The table below covers 6 crystals that contain arsenic. The density, mean nearest-neighbour distance and band gap in it were calculated with PBEsol+D3, using SIESTA 5.4.2. You get the mean atomic mass straight from the formula, so it isn't a calculated result.

| crystal | structure | density (g/cm³) | mean atomic mass (u) | mean nearest-neighbour distance (Å) | band gap (eV) |
|---|---|---|---|---|---|
| AlInBiAs | Pmm2 | 5.9 | 106.43 | 2.610 | 0.00 |
| GaInAs2 | P3m1 | 5.5 | 83.60 | 2.506 | 0.00 |
| AlIn6As7 | R3m | 5.4 | 88.60 | 2.594 | 0.00 |
| Ga2AsP | P-4m2 | 4.8 | 61.34 | 2.389 | 1.20 |
| Al2GaAs3 | P3m1 | 4.2 | 58.08 | 2.454 | 1.24 |
| CsNa2As | Heusler | 3.8 | 63.45 | 3.309 | 0.63 |

If you sort by density, you'll see that the mean atomic mass mostly goes up along with it, so a higher density tends to come with a higher mean atomic mass. Not every crystal fits, though. GaInAs2 has a density of 5.5 g/cm³ against 5.4 g/cm³ for AlIn6As7, but its mean atomic mass, at 83.60 u, is lower than the 88.60 u of AlIn6As7. The density spans from 3.8 g/cm³ for CsNa2As up to 5.9 g/cm³ for AlInBiAs. For the density, the 3 crystals that contain indium give a mean of 5.6 g/cm³, and all the others a mean of 4.3 g/cm³.